The electron affinity, mean nearest-neighbour distance, surface energy and ionisation energy of films that contain indium

For this report I calculated the electron affinity, mean nearest-neighbour distance, surface energy and ionisation energy of 10 films that contain indium with PBE, using the unnamed code, and the results are collected in the table.

| crystal | crystal structure | film | electron affinity (eV) | mean nearest-neighbour distance (Å) | surface energy (J/m²) | ionisation energy (eV) |
|---|---|---|---|---|---|---|
| In2PN(11-20) | P3m1 | 3.9 Å | 3.8 | 2.176 | 0.35 | 5.3 |
| In2SbAs(100) | P-4m2 | 20.4 Å | 4.4 | 2.748 | 0.38 | 4.6 |
| Ga2InSbAs2(11-20) | P3m1 | 8.6 Å | 3.9 | 2.538 | 0.42 | 4.8 |
| In5AsP4(100) | Imm2 | 4.2 Å | 3.6 | 2.525 | 0.44 | 5.3 |
| Ga2InAs3(010) | Imm2 | 18.7 Å | 4.4 | 2.508 | 0.54 | 4.9 |
| Ga3InP4(11-20) | P3m1 | 5.9 Å | 4.4 | 2.378 | 0.62 | 5.6 |
| InCuO2(11-20) | R-3m | 10.1 Å | 4.4 | 1.920 | 0.82 | 4.6 |
| Y2ScInN4(100) | I-4m2 | 9.6 Å | 2.5 | 2.272 | 0.86 | 3.6 |
| In2O3(0001) | R-3c | 12.3 Å | 5.1 | 2.111 | 1.04 | 6.3 |
| MgAlInO4(11-20) | R3m | 6.6 Å | 4.0 | 1.920 | 1.11 | 5.8 |

The surface energy ranges from 0.35 J/m² for In2PN(11-20) to 1.11 J/m² for MgAlInO4(11-20). The mean nearest-neighbour distance and the surface energy mostly move in opposite directions: when the mean nearest-neighbour distance is larger, the surface energy is usually lower. For In5AsP4(100) and In2PN(11-20), the relation is reversed. The mean nearest-neighbour distance of In5AsP4(100) is larger (2.525 Å against 2.176 Å), but its surface energy is higher (0.44 J/m² against 0.35 J/m²). I split the table into the 3 crystals that contain oxygen and the rest. The first group has a mean surface energy of 0.99 J/m², the second one of 0.52 J/m².